Calculations with PBE+D3(BJ), run in CP2K, provide the band gap and effective electron mass of the 8 crystals that contain lanthanum in the table below. The crystal structures come from an earlier relaxation with PBEsol. The mean atomic mass in the table follows from the formula rather than from the calculations.

```
crystal    structure  mean atomic mass (u)  band gap (eV)  electron mass (mₑ)
La2ZnO4       I4/mmm                 58.17           0.40                 0.5
La2MgO4       I4/mmm                 52.30           2.43                 0.5
La4MgZnO8       Cmmm                 55.24           1.42                 0.5
KLaSn2O6      P4/mmm                 51.14           1.39                 0.2
LaAl2BiO6   P4_2/mcm                 49.78           2.73                 0.4
LaAl2BiO6     P4/nbm                 49.78           2.79                 0.6
La2AlGaO6     P4/mmm                 47.05           3.27                 0.4
KLaC2O6       Pmn2_1                 29.80           3.98                 1.2
```

Crystals with a higher mean atomic mass mostly have a smaller band gap. The tendency does not hold for La2MgO4 and KLaSn2O6. Although La2MgO4 has a higher mean atomic mass (52.30 u against 51.14 u), its band gap is larger than that of KLaSn2O6 (2.43 eV against 1.39 eV). The smallest band gap belongs to La2ZnO4 (0.40 eV), the largest band gap to KLaC2O6 (3.98 eV).